**Selected crystals of space group P-42m that contain nitrogen and their calculated minimum optical phonon frequency, lattice parameter a, shear modulus and elastic constant C33**

The following table presents the minimum optical phonon frequency, lattice parameter a, shear modulus and elastic constant C33 of 6 crystals of space group P-42m that contain nitrogen, as calculated with GFN1-xTB using tblite.

```json
[
  {"crystal": "B4As2PN", "min. optical phonon at Γ (cm⁻¹)": 207.01, "a (Å)": 4.4573, "shear modulus (GPa)": 152, "C33 (GPa)": 339},
  {"crystal": "ScGa6InN8", "min. optical phonon at Γ (cm⁻¹)": 81.22, "a (Å)": 4.7011, "shear modulus (GPa)": 44, "C33 (GPa)": 138},
  {"crystal": "Al4As2PN", "min. optical phonon at Γ (cm⁻¹)": 74.46, "a (Å)": 5.3423, "shear modulus (GPa)": 29, "C33 (GPa)": 101},
  {"crystal": "ScIn6BN8", "min. optical phonon at Γ (cm⁻¹)": 69.81, "a (Å)": 4.8380, "shear modulus (GPa)": 35, "C33 (GPa)": 140},
  {"crystal": "Sc2Ga5InN8", "min. optical phonon at Γ (cm⁻¹)": 66.75, "a (Å)": 4.5558, "shear modulus (GPa)": 40, "C33 (GPa)": 135},
  {"crystal": "YGa6InN8", "min. optical phonon at Γ (cm⁻¹)": 60.00, "a (Å)": 4.7061, "shear modulus (GPa)": 36, "C33 (GPa)": 132}
]
```

In general, the shear modulus tends to be lower where the lattice parameter a is larger. One deviation concerns ScGa6InN8 and Sc2Ga5InN8. The lattice parameter a is larger for ScGa6InN8, at 4.7011 Å against 4.5558 Å, but the shear modulus of ScGa6InN8, 44 GPa, is higher than that of Sc2Ga5InN8, 40 GPa. The lattice parameter a ranges from 4.4573 Å for B4As2PN to 5.3423 Å for Al4As2PN.